The table lists the minimum direct gaps of 9 crystals of three elements, as calculated with PBEsol in GPAW 26.7.0. Before these calculations, the structures were relaxed with PBE. The mean atomic mass is not a calculated result. It follows directly from the chemical formula.

| crystal | structure | minimum direct gap (eV) | mean atomic mass (u) |
|---|---|---|---|
| BaMg2Sb2 | P-3m1 | 1.4 | 85.9 |
| Sc2PbS4 | Pnma | 1.7 | 60.8 |
| AlGa2P3 | I-4m2 | 1.8 | 43.2 |
| Mg2PBr | R-3m | 1.3 | 39.9 |
| KNbO3 | cubic perovskite | 2.1 | 36.0 |
| Sc5InN6 | C2/m | 0.9 | 35.3 |
| AlGa2N3 | P3m1 | 2.2 | 34.7 |
| TiGeO4 | Pmmm | 1.2 | 30.7 |
| MgZnO2 | Pmn2_1 | 1.7 | 30.4 |

No clear relation between the mean atomic mass and the minimum direct gap is seen in this table.